Crystals that contain cobalt: density of states near the Fermi level and mean nearest-neighbour distance

We calculated the density of states near the Fermi level and mean nearest-neighbour distance of 18 crystals that contain cobalt with PBEsol, using the unnamed plane-wave code, and collected the results in the table below.

```json
[
  {"crystal": "Co2Sn3Pb (Fmm2)", "DOS within 0.2 eV of the Fermi level (states/eV per atom)": 0.5, "mean nearest-neighbour distance (Å)": 2.71},
  {"crystal": "CoSn (CsCl type)", "DOS within 0.2 eV of the Fermi level (states/eV per atom)": 1.0, "mean nearest-neighbour distance (Å)": 2.69},
  {"crystal": "Co2CuAg3Sn2 (Amm2)", "DOS within 0.2 eV of the Fermi level (states/eV per atom)": 0.8, "mean nearest-neighbour distance (Å)": 2.64},
  {"crystal": "Fe2Co3Pd3 (Fmmm)", "DOS within 0.2 eV of the Fermi level (states/eV per atom)": 0.8, "mean nearest-neighbour distance (Å)": 2.59},
  {"crystal": "In3Co4Au (P-6m2)", "DOS within 0.2 eV of the Fermi level (states/eV per atom)": 1.1, "mean nearest-neighbour distance (Å)": 2.57},
  {"crystal": "CoTe2 (Pnnm)", "DOS within 0.2 eV of the Fermi level (states/eV per atom)": 0.9, "mean nearest-neighbour distance (Å)": 2.54},
  {"crystal": "TiCoIr (Imma)", "DOS within 0.2 eV of the Fermi level (states/eV per atom)": 1.3, "mean nearest-neighbour distance (Å)": 2.52},
  {"crystal": "TaNbCo3Cu3 (P-6m2)", "DOS within 0.2 eV of the Fermi level (states/eV per atom)": 0.8, "mean nearest-neighbour distance (Å)": 2.51},
  {"crystal": "Al3Co2Ru (P4/mmm)", "DOS within 0.2 eV of the Fermi level (states/eV per atom)": 0.4, "mean nearest-neighbour distance (Å)": 2.48},
  {"crystal": "TiCoCu (Imma)", "DOS within 0.2 eV of the Fermi level (states/eV per atom)": 1.0, "mean nearest-neighbour distance (Å)": 2.47},
  {"crystal": "Fe2CoNi2 (R3m)", "DOS within 0.2 eV of the Fermi level (states/eV per atom)": 1.1, "mean nearest-neighbour distance (Å)": 2.46},
  {"crystal": "Co2Ni2Ru (R-3m)", "DOS within 0.2 eV of the Fermi level (states/eV per atom)": 1.4, "mean nearest-neighbour distance (Å)": 2.46},
  {"crystal": "Co8PdRu (P2/m)", "DOS within 0.2 eV of the Fermi level (states/eV per atom)": 1.2, "mean nearest-neighbour distance (Å)": 2.43},
  {"crystal": "Co3Si (P6_3/mmc)", "DOS within 0.2 eV of the Fermi level (states/eV per atom)": 1.1, "mean nearest-neighbour distance (Å)": 2.41},
  {"crystal": "CoNiSi2 (P4/mmm)", "DOS within 0.2 eV of the Fermi level (states/eV per atom)": 0.5, "mean nearest-neighbour distance (Å)": 2.39},
  {"crystal": "CoNiPtSi3 (R3m)", "DOS within 0.2 eV of the Fermi level (states/eV per atom)": 0.5, "mean nearest-neighbour distance (Å)": 2.30},
  {"crystal": "Co2Si (P6_3/mmc)", "DOS within 0.2 eV of the Fermi level (states/eV per atom)": 0.9, "mean nearest-neighbour distance (Å)": 2.29},
  {"crystal": "ZnCoPt2O4 (P2/m)", "DOS within 0.2 eV of the Fermi level (states/eV per atom)": 0.6, "mean nearest-neighbour distance (Å)": 1.92}
]
```

Comparing the density of states near the Fermi level with the mean nearest-neighbour distance across the table shows no clear pattern. Looking at the mean nearest-neighbour distance, Co2Sn3Pb comes out on top with 2.71 Å, and ZnCoPt2O4 comes last with 1.92 Å.